**Calculated outward shift of the neighbours and defect formation energy for point defects in crystals that contain niobium**

This table contains 7 point defects in crystals that contain niobium with their outward shift of the neighbours and defect formation energy, calculated with r2SCAN in the unnamed code.

| crystal | crystal structure | defect | mean outward shift of neighbours (Å) | defect formation energy (eV) |
|---|---|---|---|---|
| Ba2NbGaO6 | P4/mmm | O vacancy (next to 2 Ga), cell of 29 atoms | 0.15 | 4.7 |
| La3NbO7 | Cmcm | Nb vacancy, cell of 43 atoms | 0.23 | 17.5 |
| TiNbAl12W2 | Pmmm | W-on-Al antisite (site 1 of 6), cell of 32 atoms | -0.01 | 1.2 |
| K2TaNbO6 | Cm | O vacancy (site 2 of 4), cell of 29 atoms | 0.07 | 6.3 |
| NbMoN2 | P-6m2 | N vacancy, cell of 35 atoms | 0.00 | 1.9 |
| TaNb3Al12 | P2/m | Al vacancy (site 2 of 6), cell of 31 atoms | -0.05 | 3.0 |
| Ta2Nb4C3 | Cm | Nb vacancy (site 1 of 4), cell of 26 atoms | 0.09 | 4.9 |

Crystals with a higher defect formation energy tend to have a larger outward shift of the neighbours. The O vacancy in K2TaNbO6 and the O vacancy in Ba2NbGaO6 do not follow this tendency. The defect formation energy of the O vacancy in K2TaNbO6 is higher (6.3 eV vs. 4.7 eV), yet its outward shift of the neighbours is smaller than that of the O vacancy in Ba2NbGaO6 (0.07 Å vs. 0.15 Å). Mean outward shift of the neighbours: 0.15 Å for the 3 crystals that contain oxygen, 0.01 Å for the rest. Defect energies are for neutral defects, with atoms exchanged with the pure elements.